Below are the mean nearest-neighbour distance and band gap of 8 crystals of space group Pmm2. None of these values is measured: each was calculated with optB88-vdW, using CP2K 2026.2.

| crystal | mean nearest-neighbour distance (Å) | band gap (eV) |
|---|---|---|
| NbW3Te8 | 2.7760 | 0.000 |
| TiTa2MoS8 | 2.4514 | 0.000 |
| TaWAs2 | 2.6038 | 0.000 |
| ZrVMo2Si4 | 2.5549 | 0.000 |
| AlGaSbP | 2.4960 | 0.192 |
| Ti2BrN2Cl | 2.1850 | 0.647 |
| Zr2BrN2Cl | 2.3297 | 1.834 |
| Hf2BrN2Cl | 2.2983 | 2.298 |

The band gap increases steadily along the series Ti2BrN2Cl 0.647 eV, Zr2BrN2Cl 1.834 eV, Hf2BrN2Cl 2.298 eV, in which a single element is replaced by the next one down its group. There is a general tendency for the band gap to fall as the mean nearest-neighbour distance rises: a larger mean nearest-neighbour distance mostly goes with a smaller band gap. AlGaSbP and TiTa2MoS8 go against this tendency. The mean nearest-neighbour distance is larger for AlGaSbP (2.4960 Å) than for TiTa2MoS8 (2.4514 Å), whereas the band gap of AlGaSbP, 0.192 eV, is larger than that of TiTa2MoS8, 0.000 eV.